Below, 14 point defects in crystals that contain oxygen with their maximum gap near the Fermi level and maximum atomic spin moment, each value calculated at the PBEsol level in CP2K. Before these calculations, all crystal structures were relaxed with PBE.

| crystal | crystal structure | defect | max. gap near the Fermi level (eV) | max. spin moment of an atom (μB) |
|---|---|---|---|---|
| AlGa2InO6 | R3 | Cd-doped, cell of 40 atoms | 2.0 | 0.127 |
| Al3GaO6 | R3 | Hg-doped, cell of 40 atoms | 2.7 | 0.163 |
| Zr3HfO8 | I-42m | Cu interstitial, cell of 25 atoms | 2.3 | 0.263 |
| ZnO | P4_2/mnm | Zn vacancy, cell of 31 atoms | 0.8 | 0.318 |
| ScAlGa2O6 | R3 | Al vacancy, cell of 39 atoms | 3.7 | 0.335 |
| SiGeN2O | P2_1 | Sb-doped, cell of 30 atoms | 1.3 | 0.436 |
| YTaO4 | P2_1 | H-doped, cell of 24 atoms | 3.1 | 0.572 |
| Lu2TaNbO8 | P2 | Ta-on-Lu antisite (site 1 of 2), cell of 24 atoms | 3.2 | 0.684 |
| SnO2 | I4_1/amd | Sn vacancy, cell of 29 atoms | 0.9 | 0.710 |
| GaInO3 | R-3 | N-doped, cell of 40 atoms | 0.6 | 0.841 |
| Sr4TaAlO8 | C2/m | 12.5% N | 2.3 | 0.846 |
| Li8HfO6 | R-3 | 16.7% N | 3.8 | 0.867 |
| Sc2GaInO6 | Cm | N-doped, cell of 30 atoms | 1.2 | 0.937 |
| SiGeO4 | Cmmm | Fe-doped, cell of 24 atoms | 0.5 | 1.698 |

There is no discernible trend of maximum atomic spin moment with maximum gap near the Fermi level among these entries. The maximum atomic spin moment of Fe-doped SiGeO4 is the largest in the set (1.698 μB), and that of Cd-doped AlGa2InO6 is the smallest (0.127 μB).